## Computed density of states near the Fermi level and surface energy of films that contain lanthanum

The data cover 9 films that contain lanthanum. For each one the table gives the density of states near the Fermi level and surface energy. We calculated them with PBE, using VASP.

| crystal | crystal structure | film | DOS within 0.2 eV of the Fermi level (states/eV per atom) | surface energy (J/m²) |
|---|---|---|---|---|
| La3Sn(111) | Cu3Au type | 8.7 Å | 1.40 | 0.759 |
| La2Sn(10-10) | P6_3/mmc | 19.7 Å | 1.21 | 0.781 |
| La3ScIn2(10-10) | P-3m1 | 9.6 Å | 1.17 | 0.856 |
| LaScTe(100) | P4/nmm | 8.9 Å | 1.14 | 0.811 |
| LaNiSi(100) | I4_1md | 4.2 Å | 0.93 | 1.240 |
| LaSi(010) | Pnma | 8.0 Å | 0.76 | 0.863 |
| LaPt2Si2(100) | P4/nmm | 6.5 Å | 0.63 | 1.225 |
| LaIr2As2(110) | P4/nmm | 6.5 Å | 0.58 | 1.008 |
| LaYSb2(11-20) | R-3m | 6.8 Å | 0.54 | 1.016 |

The surface energy is highest for LaNiSi(100) and lowest for La3Sn(111). The values are 1.240 J/m² and 0.759 J/m². The table shows a trend. Where the surface energy is higher, the density of states near the Fermi level is mostly lower.

The trend does not hold for LaNiSi(100) and LaIr2As2(110). Surface energy: 1.240 J/m² for LaNiSi(100), 1.008 J/m² for LaIr2As2(110). Density of states near the Fermi level: 0.93 states/eV per atom for LaNiSi(100), 0.58 states/eV per atom for LaIr2As2(110). So LaNiSi(100) has the higher surface energy, but its density of states near the Fermi level is higher. For the 3 crystals that contain silicon, the surface energy averages 1.109 J/m². For the remaining crystals it averages 0.872 J/m².